Crystals of space group P3m1: density, lattice parameter a and Fermi velocity

Entries: 7 crystals of space group P3m1. For each, density, lattice parameter a and Fermi velocity as calculated with PBE+D3(BJ) (VASP 6.6.1).

```json
[
  {"crystal": "GaAuSe2", "density (g/cm³)": 7.599, "a (Å)": 4.062, "mean Fermi velocity (×10⁵ m/s)": 2.629},
  {"crystal": "Be2BiBr", "density (g/cm³)": 5.604, "a (Å)": 4.048, "mean Fermi velocity (×10⁵ m/s)": 3.060},
  {"crystal": "GePbAs2", "density (g/cm³)": 5.993, "a (Å)": 3.972, "mean Fermi velocity (×10⁵ m/s)": 3.682},
  {"crystal": "PtPI", "density (g/cm³)": 9.267, "a (Å)": 3.731, "mean Fermi velocity (×10⁵ m/s)": 5.590},
  {"crystal": "HfSbCl", "density (g/cm³)": 8.046, "a (Å)": 3.257, "mean Fermi velocity (×10⁵ m/s)": 3.988},
  {"crystal": "NbBiCl", "density (g/cm³)": 8.237, "a (Å)": 3.235, "mean Fermi velocity (×10⁵ m/s)": 4.305},
  {"crystal": "TaSbF", "density (g/cm³)": 9.664, "a (Å)": 3.043, "mean Fermi velocity (×10⁵ m/s)": 5.921}
]
```

Range of density: from 5.604 g/cm³ for Be2BiBr to 9.664 g/cm³ for TaSbF. Where the density is higher, the Fermi velocity is mostly higher too. Counterexample: density of GaAuSe2 is higher than that of Be2BiBr (7.599 g/cm³, 5.604 g/cm³), yet the Fermi velocity of GaAuSe2 is lower (2.629 ×10⁵ m/s, 3.060 ×10⁵ m/s).